Using VASP 6.6.1 with PBEsol, we computed the maximum atomic spin moment and maximum gap near the Fermi level of 9 point defects in crystals that contain lithium. The table summarizes the results. The structures had been relaxed beforehand with PBE.

```
crystal	crystal structure	defect	max. spin moment of an atom (μB)	max. gap near the Fermi level (eV)
LiCl	rock salt	Cl vacancy, cell of 53 atoms	0.02	3.948
LiMgH3	R3c	Mg vacancy, cell of 69 atoms	0.11	3.514
NaLiC2	C2	Ba-doped, cell of 24 atoms	0.13	2.798
Li16Nb2N8O	R-3	Li vacancy (next to 6 Li, 3 N and 1 O), cell of 26 atoms	0.14	3.499
LiInSe2	Pna2_1	In vacancy, cell of 31 atoms	0.25	1.242
LiBr	I4/mmm	Te-doped, +2% biaxial strain in the (001) plane, cell of 32 atoms	0.37	3.437
LiI	wurtzite	Te-doped, cell of 36 atoms	0.40	3.091
Li2TiWO6	R3	Li-on-Ti antisite, cell of 40 atoms	0.59	2.269
LiNbO3	R3c	Li-on-Nb antisite, cell of 40 atoms	0.77	2.666
```

The largest maximum gap near the Fermi level in the table belongs to the Cl vacancy in LiCl (3.948 eV), the smallest to the In vacancy in LiInSe2 (1.242 eV). Crystals with a larger maximum gap near the Fermi level tend to have a smaller maximum atomic spin moment. Compare Te-doped LiBr and Ba-doped NaLiC2: Te-doped LiBr has the larger maximum gap near the Fermi level, 3.437 eV against 2.798 eV, yet its maximum atomic spin moment of 0.37 μB is larger than the 0.13 μB found for Ba-doped NaLiC2. Here too the tendency fails, for Te-doped LiI and the In vacancy in LiInSe2. Te-doped LiI has the larger maximum gap near the Fermi level (3.091 eV against 1.242 eV), and still its maximum atomic spin moment is larger (0.40 μB against 0.25 μB for the In vacancy in LiInSe2).